Mean nearest-neighbour distance, Debye temperature and Young's modulus of selected crystals of space group Pmm2

All values below are calculated results, not measurements: mean nearest-neighbour distance, Debye temperature and Young's modulus of 8 crystals of space group Pmm2, obtained with EAM using LAMMPS.

```
crystal      mean nearest-neighbour distance (Å)  elastic Debye temperature (K)  Young's modulus (GPa)
Fe2Ni5Pt                                   2.493                          357.7                 170.20
Co5Cu3                                     2.496                          394.4                 165.28
Fe2Ni4PdPt                                 2.506                          320.4                 146.07
Fe2Ni6Pd3Pt                                2.552                          314.0                 139.50
AgAuPt2                                    2.755                          218.1                 134.38
Ni2PdPt                                    2.563                          238.7                 104.79
CoAgAu2                                    2.755                          213.2                 104.17
TiCu6W                                     2.569                          278.4                  99.52
```

Young's modulus ranges from 99.52 GPa for TiCu6W to 170.20 GPa for Fe2Ni5Pt. As mean nearest-neighbour distance goes up, Young's modulus mostly goes down: entries with a larger mean nearest-neighbour distance usually show a lower Young's modulus.

The tendency breaks for AgAuPt2 and TiCu6W. Although the mean nearest-neighbour distance of AgAuPt2 (2.755 Å) is larger than that of TiCu6W (2.569 Å), the Young's modulus of AgAuPt2 (134.38 GPa) is higher than that of TiCu6W (99.52 GPa). Splitting the table, the 3 crystals that contain iron average 151.92 GPa in Young's modulus, against 121.63 GPa for all others.